### Crystals that contain titanium and their net spin moments per atom

We calculated the net spin moments per atom of 11 crystals that contain titanium with AM05 in VASP. The results are collected in the table below. All structures had first been relaxed with PBEsol. The properties were then calculated with another method. The mean atomic mass follows from the chemical formula alone, so it is not a calculated result.

| crystal | structure | net moment per atom (μB) | mean atomic mass (u) |
|---|---|---|---|
| HfTiV2O8 | C222 | 0.163 | 38.02 |
| TiMo3C4 | P-6m2 | 0.000 | 47.97 |
| TiNb2VS8 | Cm | 0.055 | 45.09 |
| Ti2CoPd | Pmma | 0.000 | 65.27 |
| Ti3VO8 | C2/m | 0.083 | 26.88 |
| TiMnCo4Sn2 | P4/nmm | 0.872 | 71.99 |
| Ti2VMn4W | R-3m | 0.000 | 68.78 |
| TiNbV2O8 | Cmm2 | 0.250 | 30.89 |
| TiGaO3 | R3c | 0.199 | 33.12 |
| TiFe2 | P6_3/mmc | 0.364 | 53.19 |
| TiMo3CN3 | P3m1 | 0.048 | 48.72 |

For these crystals, the mean atomic mass and the net spin moment per atom are not related in any obvious way.